## Oxygen vacancies in crystals that contain oxygen: defect formation energy and density of states near the Fermi level

This table holds calculated values of the defect formation energy and density of states near the Fermi level for 6 oxygen vacancies in crystals that contain oxygen. All calculations used PBEsol and were run in CP2K.

```
crystal     crystal structure                                                                                        defect  defect formation energy (eV)  DOS within 0.4 eV of the Fermi level (states/eV per atom)
Ta6O                     C2/m                                                                   O vacancy, cell of 27 atoms                           0.5                                                      0.762
CsRbOs4O12              F-43m                                                     O vacancy (site 2 of 2), cell of 35 atoms                           3.3                                                      0.527
IrRuO4                   Cmmm  O vacancy (next to 2 Ir and 1 Ru), −1.5% biaxial strain in the (100) plane, cell of 23 atoms                           3.6                                                      0.514
IrO2                 P4_2/mnm                                                                   O vacancy, cell of 23 atoms                           3.7                                                      0.462
TiIrO4                   Cmmm                                           O vacancy (next to 1 Ir and 2 Ti), cell of 23 atoms                           3.9                                                      0.420
TiNbPb2O6              P4/mmm                                                    O vacancy (next to 2 Nb), cell of 29 atoms                           5.2                                                      0.284
```

Ranking by the density of states near the Fermi level gives precisely the reverse of the ranking by the defect formation energy. The highest density of states near the Fermi level belongs to the O vacancy in Ta6O, at 0.762 states/eV per atom. The lowest belongs to the O vacancy in TiNbPb2O6, at 0.284 states/eV per atom. The defect energies are given for neutral defects, with atoms exchanged with the pure elements.